Calculations with PBEsol, performed in VASP 6.6.1, provide the substitution energy, density of states near the Fermi level and distance to the site's neighbours of the 11 tantalum-doped crystals shown below.

```
crystal    crystal structure                      defect  substitution energy (eV)  DOS within 0.4 eV of the Fermi level (states/eV per atom)  mean distance to neighbours (Å)
YIr2Si2               P4/nmm  Ta-doped, cell of 30 atoms                      2.95                                                      0.448                           3.1162
Ti                       fcc  Ta-doped, cell of 27 atoms                      0.24                                                      1.622                           2.8776
Ti3Cu             Cu3Au type  Ta-doped, cell of 32 atoms                      0.11                                                      1.424                           2.7816
NbCo3             Cu3Au type  Ta-doped, cell of 32 atoms                     −0.24                                                      1.053                           2.5358
HfB2                  P6/mmm  Ta-doped, cell of 24 atoms                      1.01                                                      0.135                           2.4743
ZrTi2N3                P-3m1  Ta-doped, cell of 24 atoms                      1.38                                                      0.378                           2.1915
Hf4CN                   Cmmm  Ta-doped, cell of 24 atoms                      0.24                                                      0.465                           2.1857
TiNbCN                P4/mmm  Ta-doped, cell of 32 atoms                     −0.11                                                      0.381                           2.1612
NbO                    Pm-3m  Ta-doped, cell of 24 atoms                      0.12                                                      0.387                           2.0851
Ba2TiNbO6             P4/mmm  Ta-doped, cell of 40 atoms                      0.96                                                      0.219                           2.0100
ReW2O9                  Cmmm  Ta-doped, cell of 24 atoms                     −1.68                                                      0.078                           1.9607
```

Of the crystals listed, Ta-doped YIr2Si2 has the largest distance to the site's neighbours, at 3.1162 Å, and Ta-doped ReW2O9 has the smallest, at 1.9607 Å. A higher density of states near the Fermi level tends to go with a larger distance to the site's neighbours, although the relation is not strict.

Compared with Ta-doped HfB2, Ta-doped NbO has a higher density of states near the Fermi level (0.387 states/eV per atom versus 0.135 states/eV per atom) but a smaller distance to the site's neighbours (2.0851 Å versus 2.4743 Å), contrary to the general pattern. Taken as a group, the 3 crystals that contain oxygen average 2.0186 Å in distance to the site's neighbours. The others average 2.5405 Å. All defects considered are neutral. Their energies are given for atoms exchanged with the pure elements.